**Crystals that contain gold: density of states near the Fermi level and degree of spin polarisation near the Fermi level**

This table covers 12 crystals that contain gold. Its columns give the density of states near the Fermi level and degree of spin polarisation near the Fermi level, computed with PBE using VASP 6.6.1. One point on the geometry. The structures come from an earlier relaxation with PBEsol.

| crystal | structure | DOS within 0.2 eV of the Fermi level (states/eV per atom) | degree of spin polarisation (%) |
|---|---|---|---|
| MnAu2SnS4 | I-42m | 0.229 | 22.3 |
| Mn6AlAuC2 | P4/mmm | 0.654 | 9.6 |
| BaMnAu2 | P4/mmm | 0.666 | 43.0 |
| Li2TiAu | P4/mmm | 0.711 | 3.8 |
| Mn3Zn2Au | P-3m1 | 0.767 | 53.3 |
| Zn2Cr3Au | P-3m1 | 0.826 | 27.9 |
| TiAu | Pmma | 0.938 | 8.8 |
| In3Co4Au | P-6m2 | 1.093 | 65.4 |
| AlNi6Au | P4/mmm | 1.130 | 46.3 |
| CoAu2Rh | C2/m | 1.239 | 62.0 |
| Fe3CoAu2 | P3m1 | 1.243 | 72.4 |
| Ni3Au | R-3m | 1.426 | 74.4 |

Put the density of states near the Fermi level next to the degree of spin polarisation near the Fermi level. Where the density of states near the Fermi level is higher, the degree of spin polarisation near the Fermi level is mostly higher as well. Compare TiAu with BaMnAu2. The density of states near the Fermi level is 0.938 states/eV per atom for TiAu and 0.666 states/eV per atom for BaMnAu2. The degree of spin polarisation near the Fermi level is 8.8 % for TiAu and 43.0 % for BaMnAu2. So here the trend breaks, since the degree of spin polarisation near the Fermi level of TiAu is lower. In the table, Ni3Au has the highest degree of spin polarisation near the Fermi level. That value is 74.4 %. At the other end sits Li2TiAu, with 3.8 %.